Calculations with r2SCAN+rVV10 in VASP gave the degree of spin polarisation near the Fermi level, maximum atomic spin moment and density of states near the Fermi level shown below for 6 crystals that contain ruthenium. The mean atomic mass is given for reference. It comes from the formula, not from the calculations.

\begin{tabular}{lrrrrr}
\hline
crystal & structure & degree of spin polarisation (\%) & mean atomic mass (u) & max. spin moment of an atom (μB) & DOS within 0.2 eV of the Fermi level (states/eV per atom) \\
\hline
IrRu & CsCl type & 26.3 & 147 & 1.4 & 1.136 \\
Sr2HfRuO6 & P4/mmm & 100.0 & 55 & 1.5 & 0.164 \\
FeRu & CsCl type & 64.6 & 78 & 3.1 & 1.099 \\
BaRuO3 & cubic perovskite & 50.8 & 57 & 1.6 & 0.252 \\
Ni3Ru5 & Im-3m & 17.3 & 85 & 1.3 & 1.060 \\
RuBiO3 & cubic perovskite & 71.8 & 72 & 0.9 & 0.581 \\
\hline
\end{tabular}

The density of states near the Fermi level ranges from 0.164 states/eV per atom for Sr2HfRuO6 to 1.136 states/eV per atom for IrRu. Most crystals with a higher density of states near the Fermi level also show a higher mean atomic mass. The tendency does not hold for FeRu and Ni3Ru5. Although FeRu has the higher density of states near the Fermi level, 1.099 states/eV per atom against 1.060 states/eV per atom, its mean atomic mass of 78 u is lower than the 85 u of Ni3Ru5.